Films that contain oxygen compared by mean nearest-neighbour distance and surface energy

This table holds mean nearest-neighbour distance and surface energy for 16 films that contain oxygen. The values come from PET-OMAD-S+D3(BJ) calculations run in UPET.

```
crystal         crystal structure    film  mean nearest-neighbour distance (Å)  surface energy (J/m²)
HfO2(100)                  Pca2_1  10.4 Å                               2.0034                   1.97
Si2N2O(010)                Cmc2_1  11.1 Å                               1.6516                   2.40
SrCaTi2O6(100)              I-42m   5.4 Å                               1.9404                   1.39
MgO(110)                rock salt  16.5 Å                               2.0608                   2.88
NaAgO(110)                 I4/mmm   6.6 Å                               2.1152                   0.62
CdSnO3(11-20)                 R-3   5.5 Å                               2.0510                   1.40
Sr2MgWO6(100)                I4/m  11.1 Å                               1.9972                   1.79
GaInO3(11-20)                 R3c  10.5 Å                               1.9478                   1.64
HfSnO4(010)                P2_1/m   3.5 Å                               1.9795                   1.38
AlInO3(10-10)            P6_3/mmc   5.6 Å                               1.8909                   1.31
ScNbO4(100)                Pmn2_1  10.2 Å                               1.9043                   1.38
LiBO2(110)                  I-42d   6.0 Å                               1.5272                   1.27
CaTa2O6(100)             P4_2/mnm   9.8 Å                               1.9493                   1.28
ZnO(10-10)               wurtzite  11.2 Å                               1.9110                   1.32
InCuO2(10-10)                R-3m   5.7 Å                               1.8559                   1.64
HfTiO4(010)              P2_12_12   7.6 Å                               1.9031                   1.79
```

Knowing the surface energy of a crystal in this table tells little about its mean nearest-neighbour distance. LiBO2(110) and CaTa2O6(100) have nearly the same surface energy (1.27 J/m² and 1.28 J/m²) but clearly different mean nearest-neighbour distances: 1.5272 Å and 1.9493 Å. For the mean nearest-neighbour distance, the two ends of the table are LiBO2(110) at 1.5272 Å and NaAgO(110) at 2.1152 Å.